### Results for crystals of two elements: band gaps

For 14 crystals of two elements, band gaps were calculated with Hartree–Fock in the unnamed plane-wave code and are given in the table. The mean atomic mass was not calculated but followed from the formula.

| crystal | structure | mean atomic mass (u) | band gap (eV) |
|---|---|---|---|
| PtAs2 | pyrite | 115.0 | 5.6 |
| Li2Se | antifluorite | 31.0 | 9.5 |
| TlF | Pbcm | 111.7 | 9.1 |
| MgB4 | Pnma | 13.5 | 4.5 |
| HgF2 | fluorite | 79.5 | 12.8 |
| LaBr3 | P6_3/m | 94.7 | 11.2 |
| AlCl3 | C2/m | 33.3 | 14.3 |
| Be2C | antifluorite | 10.0 | 7.8 |
| BeF2 | P3_121 | 15.7 | 20.6 |
| MgH2 | rutile | 8.8 | 12.0 |
| CsCl | CsCl type | 84.2 | 13.7 |
| InN | wurtzite | 64.4 | 7.3 |
| BeO | wurtzite | 12.5 | 19.2 |
| ZnF2 | rutile | 34.5 | 17.1 |

The mean atomic mass and the band gap did not follow each other in any clear way here.